The following table collects calculated density, net spin moment per atom and degree of spin polarisation near the Fermi level for 7 crystals of space group I4mm. We obtain them with PBEsol in VASP 6.6.1.

```
crystal    density (g/cm³)  net moment per atom (μB)  degree of spin polarisation (%)
BaCaVO4                5.3                       0.1                            83.80
CaMn2AsP               5.4                       0.6                            28.81
CsFe2SiAs              5.6                       0.5                            67.17
SrMnInO4               6.2                       0.5                            30.02
KFe2BiAs               6.8                       0.7                            18.32
TiNbCu3                8.1                       0.0                             0.36
Fe4Ni3                 8.8                       1.6                            23.82
```

The density ranges from 5.3 g/cm³ for BaCaVO4 to 8.8 g/cm³ for Fe4Ni3. The degree of spin polarisation near the Fermi level and the density tend to move in opposite directions: a higher degree of spin polarisation near the Fermi level usually comes with a lower density. The tendency does not hold for CsFe2SiAs and CaMn2AsP. Although CsFe2SiAs has a higher degree of spin polarisation near the Fermi level (67.17 % against 28.81 %), its density is higher than that of CaMn2AsP (5.6 g/cm³ against 5.4 g/cm³). Crystals that contain arsenic, 3 in this table, reach a mean density of 5.9 g/cm³, while the others average 7.1 g/cm³.